Crystals that contain cobalt: net spin moment per atom and degree of spin polarisation near the Fermi level

Below are 20 crystals that contain cobalt with their net spin moment per atom and degree of spin polarisation near the Fermi level. All values were calculated with r2SCAN+rVV10 using VASP. The crystal structures were relaxed beforehand with PBEsol.

```
crystal	structure	net moment per atom (μB)	degree of spin polarisation (%)
Co3Au3Sn2	Amm2	0.64	48.11
Fe2CoNi	Pmmm	1.95	66.34
CoCu6Pt	P-6m2	0.22	37.29
AlCo2Cu	P4/mmm	0.54	51.75
CoNi2Pt	Pmmm	0.96	66.75
ZnCoTe2	R3m	0.57	30.46
Co3Ge2	P-6m2	0.54	42.22
SrCoCO2	P4/mmm	0.13	29.72
MnBe2Co	Heusler	0.84	38.48
CoAg	WC type	0.93	48.04
MnFeCoNi	Pmm2	2.08	49.15
CoW5	Cmmm	0.38	8.96
CoNiSb2O6	P4mm	0.14	15.73
Co3Pd3Si2Ge	P-6	0.39	61.56
Co3Sn2TeSe	R3m	0.52	25.37
FeCo	R-3m	2.21	66.91
Co2Ir2Ru	I4/mmm	0.81	30.33
HfCo2Pt2	I4/mmm	0.72	34.46
Co5Ni4Ag	P3m1	1.20	70.16
Al5Co3	Im-3m	0.23	10.29
```

The largest net spin moment per atom in the table belongs to FeCo (2.21 μB), the smallest to SrCoCO2 (0.13 μB). Crystals with a higher degree of spin polarisation near the Fermi level mostly have a larger net spin moment per atom as well.

The tendency fails for Co3Pd3Si2Ge and Co2Ir2Ru. Although Co3Pd3Si2Ge has the higher degree of spin polarisation near the Fermi level (61.56 % against 30.33 %), its net spin moment per atom is smaller (0.39 μB against 0.81 μB). The degree of spin polarisation near the Fermi level hardly separates CoNi2Pt (66.75 %) from FeCo (66.91 %). Their net spin moment per atom does: 0.96 μB against 2.21 μB.

These results say nothing about whether all the crystals can be made, and some are purely hypothetical.